This table holds calculated change in volume per atom and distance to the site's neighbours for 9 point defects in crystals that contain copper. The method is LDA, the program VASP.

| crystal | crystal structure | defect | change in volume (%) | mean distance to neighbours (Å) |
|---|---|---|---|---|
| CuSn | NiAs type | 12.5% Au | 3.17 | 2.71 |
| Cu2O | Pn-3m | F-doped, cell of 24 atoms | 2.73 | 1.96 |
| Cu3Pd2 | P4/mmm | 8.33% Au | 2.60 | 2.67 |
| InCuO2 | P6_3/mmc | 25% Sn, −3.6% biaxial strain in the (0001) plane | 1.15 | 2.20 |
| CuO | wurtzite | 5.56% Ga | 0.76 | 1.85 |
| ScInCu2O4 | P-3m1 | 25% N | 0.45 | 1.75 |
| Al2Cu | CdI2 type | 12.5% Zn | -1.23 | 2.72 |
| InCoCuAu | F-43m | 25% Al | -1.25 | 2.52 |
| Al4CuRu | R-3m | Si-doped, cell of 24 atoms | -1.64 | 2.35 |

The change in volume per atom does not follow the distance to the site's neighbours in any clear way here. For CuSn with 12.5% Au, distance to the site's neighbours 2.71 Å and change in volume per atom 3.17 %, for Al2Cu with 12.5% Zn, 2.72 Å and -1.23 %: close in distance to the site's neighbours, clearly apart in change in volume per atom.